The following 16 crystals that contain phosphorus were calculated with PBE in SIESTA 5.4.2, and the table reports their minimum direct gaps. All calculations start from structures relaxed with PBEsol. Unlike the other columns, the mean atomic mass is obtained from the formula rather than from the calculations.

| crystal | minimum direct gap (eV) | mean atomic mass (u) |
|---|---|---|
| In2AsP (R3m) | 0.2 | 83.88 |
| In3P2N (Cmc2_1) | 0.4 | 70.07 |
| Al3In2As4P (Imm2) | 1.3 | 64.12 |
| RuP2 (Pnnm) | 1.0 | 54.34 |
| Ga5InP6 (Cm) | 1.5 | 54.11 |
| Al3In2P5 (Imm2) | 1.3 | 46.55 |
| Ca3BiPO8 (R3m) | 1.5 | 37.55 |
| Al2BAsP2 (Imm2) | 0.8 | 33.61 |
| Al7AsP6 (Cm) | 1.8 | 32.12 |
| Al8AsP7 (Cm) | 0.7 | 31.72 |
| Ca3SbPO8 (R3m) | 3.2 | 30.84 |
| Si2P2S (Cmc2_1) | 1.4 | 30.04 |
| Ca3AsPO8 (R3m) | 4.4 | 27.24 |
| AlPO4 (P3_121) | 5.8 | 20.33 |
| AlPO4 (P3_221) | 5.9 | 20.33 |
| B2PN (R3m) | 1.5 | 16.65 |

The minimum direct gap is largest for AlPO4 (P3_221) and smallest for In2AsP, with values of 5.9 eV and 0.2 eV respectively. In general, the minimum direct gap falls as the mean atomic mass rises, though not in every case. Ga5InP6 and Al8AsP7 run counter to this tendency. Ga5InP6 has the higher mean atomic mass of the two, 54.11 u against 31.72 u, but a larger minimum direct gap, 1.5 eV against 0.7 eV.